# Results for point defects in crystals that contain germanium: defect formation energy and density of states near the Fermi level

The table below lists the defect formation energy and density of states near the Fermi level of 15 point defects in crystals that contain germanium, all calculated with PBEsol in VASP.

```
crystal      crystal structure                                                                   defect  defect formation energy (eV)  DOS within 0.4 eV of the Fermi level (states/eV per atom)
W2MoSi5Ge                 I4mm                        Mo-on-Si antisite (site 3 of 5), cell of 36 atoms                          3.54                                                       0.28
HfAgGe                  I4/mmm                                      Ag-on-Ge antisite, cell of 30 atoms                          1.89                                                       0.36
Ge7C                      C2/m                                              C vacancy, cell of 31 atoms                         -1.08                                                       0.17
Ti2Ag2SiGe              Pmn2_1  Si-on-Ag antisite (next to 2 Ag, 3 Ge, 1 Si and 6 Ti), cell of 24 atoms                          0.04                                                       0.63
Si7Ge2C                     Cm                        Ge-on-Si antisite (site 5 of 7), cell of 30 atoms                          0.17                                                       0.08
Ge5Sn                     P2/m                               Ge vacancy (site 1 of 5), cell of 23 atoms                          1.78                                                       0.24
Ti3Co3SiGe2                P-6                     Ge vacancy (next to 3 Co and 6 Ti), cell of 26 atoms                          3.19                                                       0.71
ZnCu6Ge                  P-6m2                               Cu vacancy (site 1 of 2), cell of 23 atoms                          0.73                                                       0.31
W4Si5Ge3                    Pm                                W vacancy (site 4 of 4), cell of 23 atoms                          2.30                                                       0.15
WSiGe                     Cmcm                                      Ge-on-Si antisite, cell of 36 atoms                          0.62                                                       0.20
CoIrSiGe                  P2_1                                      Ge-on-Si antisite, cell of 32 atoms                          0.77                                                       0.45
Ge4Sn                     Imm2                                             Sn vacancy, cell of 29 atoms                          2.47                                                       0.25
CaGaGe                P6_3/mmc                              Ca vacancy (next to 6 Ge), cell of 35 atoms                          2.62                                                       0.18
Pt8Si3Ge                  C2/m                        Ge-on-Si antisite (site 2 of 2), cell of 24 atoms                          1.06                                                       0.26
Ge3Sn                   P6_3mc                     Ge vacancy (next to 1 Ge and 3 Sn), cell of 31 atoms                          1.32                                                       0.22
```

Of all the crystals in the table, the Ge vacancy in Ti3Co3SiGe2 has the highest density of states near the Fermi level, at 0.71 states/eV per atom, and the Ge-on-Si antisite in Si7Ge2C the lowest density of states near the Fermi level, at 0.08 states/eV per atom. If you compare the density of states near the Fermi level with the defect formation energy crystal by crystal, no clear trend appears.

We treat every defect as neutral, and the defect energies assume that atoms are exchanged with the pure elements.